**Maximum gap near the Fermi level and change in volume per atom calculated for silver-doped crystals**

For each of 7 silver-doped crystals, the following table gives the maximum gap near the Fermi level and change in volume per atom as calculated with rev-vdW-DF2 in VASP 6.6.1.

| crystal | crystal structure | defect | max. gap near the Fermi level (eV) | change in volume (%) |
|---|---|---|---|---|
| CdPb2I6 | P3m1 | Ag-doped, cell of 36 atoms | 1.9 | -1.77 |
| SnPb3O4 | P4mm | Ag-doped, cell of 32 atoms | 1.1 | -0.92 |
| ZnPbS2 | P6_3mc | Ag-doped, cell of 32 atoms | 0.9 | -0.66 |
| CdH2O2 | P-3m1 | Ag-doped, +1% biaxial strain in the (0001) plane, cell of 30 atoms | 0.6 | -0.60 |
| Sn4SeS3 | Imm2 | Ag-doped, cell of 24 atoms | 0.5 | -2.63 |
| CdPbSeS | P3m1 | Ag-doped, cell of 36 atoms | 0.4 | -0.81 |
| Ge2Sb2Te5 | P-3m1 | Ag-doped, cell of 36 atoms | 0.4 | -1.28 |

The 4 crystals that contain lead have a mean maximum gap near the Fermi level of 1.1 eV, compared with 0.5 eV for the rest. Here the change in volume per atom and the maximum gap near the Fermi level appear to be largely unrelated.